Crystals that contain iodine and their computed volume per atom, formation energy and density

Using VASP 6.6.1 with rev-vdW-DF2, the volume per atom, formation energy and density were calculated for 16 crystals that contain iodine, and the table below presents them side by side. While the other values are calculated, the mean atomic mass simply follows from the chemical formula of each crystal.

\begin{tabular}{lrrrrr}
\hline
crystal & structure & volume per atom (Å³) & formation energy (eV/atom) & mean atomic mass (u) & density (g/cm³) \\
\hline
Ba3SnI8 & P3m1 & 48.111 & -1.7459 & 128.8 & 4.447 \\
CdSnI4 & C2/m & 38.430 & -0.8355 & 123.1 & 5.320 \\
CdSnI2Br2 & C2/m & 35.405 & -0.9285 & 107.5 & 5.040 \\
NiPbI4 & C2/m & 35.152 & -0.6062 & 128.9 & 6.090 \\
In2IBr & Amm2 & 34.800 & -0.7888 & 109.1 & 5.206 \\
CdSnIBr3 & Cm & 33.259 & -0.9863 & 99.6 & 4.974 \\
SiSeI2 & C2/m & 31.346 & -0.1584 & 90.2 & 4.779 \\
Sn2PI & Pmc2\_1 & 31.194 & -0.1413 & 98.8 & 5.261 \\
SiBiI & P3m1 & 30.261 & 0.1079 & 121.3 & 6.657 \\
CrSbI & P-6m2 & 28.676 & 0.0530 & 100.2 & 5.803 \\
Be2IBr3 & Cm & 28.327 & -1.1480 & 64.1 & 3.758 \\
Cr2PIBr2 & Pmm2 & 24.413 & -0.4255 & 70.3 & 4.780 \\
NbAsI & P-6m2 & 23.465 & -0.2678 & 98.2 & 6.953 \\
InAuIN & R3m & 21.562 & 0.3743 & 113.2 & 8.716 \\
Cr2PI & P3m1 & 19.933 & 0.1277 & 65.5 & 5.454 \\
I3ClF12 & Cm & 16.744 & -1.3279 & 40.3 & 3.993 \\
\hline
\end{tabular}

The formation energy ranges from −1.7459 eV/atom for Ba3SnI8 up to 0.3743 eV/atom for InAuIN, so these two crystals mark the lowest and the highest formation energy in the table. If we order the crystals by formation energy, we see that those with a higher formation energy mostly also have a higher density, though not in every case. A counterexample is provided by SiSeI2, whose formation energy of −0.1584 eV/atom is higher than the −0.8355 eV/atom of CdSnI4, while its density (4.779 g/cm³) is nevertheless lower than the 5.320 g/cm³ of CdSnI4.